## Point defects in crystals that contain oxygen: calculated change in volume per atom and distance to the site's neighbours

The table below summarises the change in volume per atom and distance to the site's neighbours of 15 point defects in crystals that contain oxygen. All values were obtained from PET-OMat-S calculations performed in UPET 0.3.1.

```
crystal    crystal structure                                                                defect  change in volume (%)  mean distance to neighbours (Å)
Sr3V2O8                 R-3m                                                              8.33% In                 0.353                             2.83
RbClO3                   R3m                                                              14.3% Sr                -3.165                             2.81
MgZnO2                  P3m1  Li-doped, +0.8% biaxial strain in the (0001) plane, cell of 36 atoms                -1.082                             2.02
VAg3O4                  C2/c                                             N-doped, cell of 32 atoms                -0.117                             1.79
LuAlO3                   R3m                                            Sn-doped, cell of 35 atoms                -0.609                             2.12
Ba2ZrSnO6             P4/mmm                                                               8.33% N                 0.955                             2.14
SiO2                P4_2/mnm                                            Cr-doped, cell of 48 atoms                 2.153                             1.93
Ti3VO8                    Pm                                             N-doped, cell of 24 atoms                -0.479                             1.82
GaFeO3                   R32                                            Si-doped, cell of 40 atoms                -1.426                             1.85
MgZn2O3                   R3                                                              16.7% Cl                13.377                             2.49
Rb3AuO2                 R-3c                                            Ag-doped, cell of 24 atoms                -0.083                             2.04
IrO2                P4_2/mnm                                            Sb-doped, cell of 24 atoms                 1.683                             2.03
VCrO4                   Cmcm                                                                25% Mo                 1.333                             1.79
HfSiO4              I4_1/amd                                            Zn-doped, cell of 48 atoms                 1.782                             1.86
Nb4O5               P4_2/nmc                                             W-doped, cell of 36 atoms                -0.137                             2.15
```

Of the crystals considered, MgZn2O3 with 16.7% Cl has the largest change in volume per atom, at 13.377 %, whereas RbClO3 with 14.3% Sr has the smallest, at -3.165 %. Comparison of the distance to the site's neighbours with the change in volume per atom reveals no consistent trend across these crystals.